**Worked example: distance to the site's neighbours, maximum gap near the Fermi level and change in volume per atom of point defects in crystals that contain gallium**

The distance to the site's neighbours, maximum gap near the Fermi level and change in volume per atom of 17 point defects in crystals that contain gallium were calculated with r2SCAN. The program was VASP. The results are in the table.

```
crystal,crystal structure,defect,mean distance to neighbours (Å),max. gap near the Fermi level (eV),change in volume (%)
ScAl2GaO6,R3,"Sn-doped, cell of 40 atoms",2.19,3.2,3.5
GaInO3,P6_3/mmc,25% Pb,2.32,0.6,3.2
Ga5InN6,R3,20% Zn,2.00,1.5,0.6
LiGa2CuSe4,I-4,"Sn-doped, cell of 32 atoms",2.70,0.6,2.7
AlGa2InAs4,Pm,"Pb-doped, cell of 32 atoms",2.75,0.4,3.0
AlGaAsP,Pmm2,25% Zn,2.39,1.3,-0.5
AlGaIn2N4,I-4,"Ge-doped, cell of 32 atoms",1.90,1.3,0.5
Ga2InBP4,Pmm2,25% Zn,2.31,0.4,-0.9
AlGa4As5,I-4,"Pb-doped, cell of 40 atoms",2.73,0.8,2.5
GaAlN2,P3m1,11.1% Si,1.79,2.6,0.7
GaAlAs2,R3m,"Sn-doped, cell of 28 atoms",2.65,1.1,2.7
Ga4InP5,R3m,25% Zn,2.37,1.2,-0.6
LiGaO2,R-3m,"F-doped, cell of 28 atoms",2.17,4.2,3.7
Ga4SbAsP2,Amm2,"Ge-doped, cell of 32 atoms",2.45,0.5,-0.1
Al2GaAs3,P3m1,"Si-doped, cell of 24 atoms",2.42,1.4,-0.1
CrGaO3,R3c,12.5% Ge,1.93,2.3,0.7
GaAgSe2,I-42d,"Cl-doped, cell of 32 atoms",2.74,0.7,1.5
```

Crystals with a larger distance to the site's neighbours mostly have a smaller maximum gap near the Fermi level. The trend fails for Sn-doped GaAlAs2 and Ga2InBP4 with 25% Zn. Their distance to the site's neighbours values are 2.65 Å and 2.31 Å. Their maximum gap near the Fermi level values are 1.1 eV and 0.4 eV. The maximum gap near the Fermi level of Sn-doped GaAlAs2 is larger, although its distance to the site's neighbours is larger. 4 crystals in the table contain oxygen. Their mean maximum gap near the Fermi level is 2.6 eV. The other crystals have a mean maximum gap near the Fermi level of 1.1 eV.